The minimum direct gap and effective electron mass in this table belong to 11 crystals that contain yttrium and result from calculations with mBJ in VASP. The structures come from an earlier relaxation with PBEsol, not with the method used here. Note the difference in origin: the calculations give the other values, while the formula gives the mean atomic mass.

| crystal | minimum direct gap (eV) | mean atomic mass (u) | electron mass (mₑ) |
|---|---|---|---|
| YTaO4 (P2_1) | 4.6 | 56 | 1.7 |
| YInO3 (P3m1) | 3.7 | 50 | 0.5 |
| YGaN2 (P3m1) | 2.5 | 47 | 0.2 |
| Y2GaInO6 (P-3m1) | 3.1 | 46 | 0.4 |
| YAlInN3 (P2_1) | 3.4 | 45 | 0.5 |
| YGaO3 (P3m1) | 3.5 | 41 | 0.4 |
| YNbO4 (Cmmm) | 3.4 | 41 | 1.0 |
| YAl2InN4 (P3m1) | 2.4 | 39 | 0.3 |
| YSc2GaN4 (I4/mmm) | 1.5 | 38 | 0.4 |
| YScAlN3 (P3m1) | 2.4 | 34 | 0.4 |
| YScSi2O7 (C2) | 6.3 | 27 | 3.1 |

In general, a larger effective electron mass goes with a larger minimum direct gap in this table. The tendency breaks for YSc2GaN4 and YGaN2. With 0.4 mₑ against 0.2 mₑ, the effective electron mass of YSc2GaN4 is larger, yet its minimum direct gap (1.5 eV) is smaller than that of YGaN2 (2.5 eV).

Averaged over the 6 crystals that contain oxygen, the minimum direct gap comes to 4.1 eV. The other crystals give a mean of 2.4 eV. The minimum direct gap is largest for YScSi2O7, at 6.3 eV, and smallest for YSc2GaN4, at 1.5 eV.